Computed values of formation energy, shear modulus, density and bulk modulus, crystals that contain carbon

Here you find 9 crystals that contain carbon, each with its formation energy, shear modulus, density and bulk modulus. These numbers come from MACE-MPA-0 calculations run in MACE.

```
crystal    structure  formation energy (eV/atom)  shear modulus (GPa)  density (g/cm³)  bulk modulus (GPa)
Hf3CN2          Immm                      −1.619               181.60            13.44                 294
HfTiCN          P4mm                      −1.371               174.68             9.41                 268
Hf4P3C          Pmmm                      −1.128                92.55            10.37                 150
Zr3Ta5C8        R-3m                      −0.780               216.14            11.22                 344
Mn6ZnAlC2     P4/mmm                      −0.171                88.95             6.47                 158
VMoC2         P4/mmm                      −0.142               165.03             7.26                 350
LaC6        P6_3/mmc                      −0.130                72.51             4.63                 206
Fe4Co4CN      P4/mmm                       0.073               100.03             7.72                 207
Ni2BC           Pmma                       0.249                49.28             7.46                 262
```

The highest density in the table belongs to Hf3CN2, with 13.44 g/cm³, and the lowest to LaC6, with 4.63 g/cm³. Crystals with a higher density mostly have a higher shear modulus as well. This does not hold for Hf4P3C and VMoC2. The density of Hf4P3C is higher (10.37 g/cm³ against 7.26 g/cm³), but its shear modulus of 92.55 GPa is lower than the 165.03 GPa of VMoC2. Compare Ni2BC with Mn6ZnAlC2 as well: with 7.46 g/cm³ against 6.47 g/cm³, Ni2BC has the higher density, but with 49.28 GPa against 88.95 GPa, its shear modulus is lower. If you take only the 3 crystals that contain hafnium, the mean density is 11.07 g/cm³, compared with 7.46 g/cm³ for the rest.